Using SevenNet with SevenNet-l3i5, we calculated the mean nearest-neighbour distance, elastic constant C11 and elastic constant C12 of 11 crystals of the CsCl type. The table summarizes the values.

| crystal | mean nearest-neighbour distance (Å) | C11 (GPa) | C12 (GPa) |
|---|---|---|---|
| GaRu | 2.6282 | 265.95 | 167.1 |
| AlRh | 2.6030 | 224.30 | 187.2 |
| AlNi | 2.4996 | 190.75 | 148.7 |
| AlPd | 2.6641 | 147.62 | 158.7 |
| GaNi | 2.5237 | 143.60 | 146.0 |
| NiGe | 2.5582 | 141.86 | 147.8 |
| PtSn | 2.9275 | 120.92 | 114.2 |
| InPd | 2.8657 | 115.21 | 114.8 |
| NiSn | 2.7784 | 93.39 | 83.7 |
| SrCd | 3.5328 | 39.44 | 14.3 |
| LiMg | 2.9701 | 30.35 | 21.9 |

In most cases, a larger mean nearest-neighbour distance goes together with a lower elastic constant C11. Compare GaRu and GaNi: the mean nearest-neighbour distance is larger for GaRu (2.6282 Å as opposed to 2.5237 Å), yet the elastic constant C11 of GaRu is higher, at 265.95 GPa against 143.60 GPa.

The mean nearest-neighbour distance of GaRu (2.6282 Å) is close to that of AlPd (2.6641 Å), but the elastic constant C11 is clearly different, at 265.95 GPa against 147.62 GPa. The mean nearest-neighbour distance ranges from 2.4996 Å for AlNi to 3.5328 Å for SrCd.